Computed density and mean nearest-neighbour distance for crystals of space group Pmm2

The values in the table below are the density and mean nearest-neighbour distance of 11 crystals of space group Pmm2, calculated with PBE using VASP.

| crystal | density (g/cm³) | mean nearest-neighbour distance (Å) |
|---|---|---|
| Sc2GaInN4 | 5.9 | 2.2128 |
| Hf3TiN4 | 11.8 | 2.2283 |
| In4AsN3 | 6.4 | 2.2578 |
| Na5In3O4 | 3.9 | 2.2697 |
| Si4Sn3C | 4.5 | 2.3134 |
| Ir2SiGe | 13.9 | 2.5074 |
| Ti2NbMoSi8 | 4.9 | 2.5087 |
| AlGa3Sb2As2 | 4.9 | 2.5631 |
| Cu12Sn3Sb | 8.7 | 2.6413 |
| RbCdHg3As3 | 7.7 | 2.8931 |
| YZr2Hf | 7.5 | 3.1880 |

No crystal in the table has a mean nearest-neighbour distance above that of YZr2Hf, which is 3.1880 Å, or below that of Sc2GaInN4, which is 2.2128 Å. In this set of crystals, knowing the mean nearest-neighbour distance tells you little about the density. With a mean nearest-neighbour distance of 2.5074 Å, Ir2SiGe is almost level with Ti2NbMoSi8 at 2.5087 Å, but the density is 13.9 g/cm³ for Ir2SiGe and 4.9 g/cm³ for Ti2NbMoSi8.

Since PBE usually gives volumes slightly larger than measured, the densities it gives are slightly too low.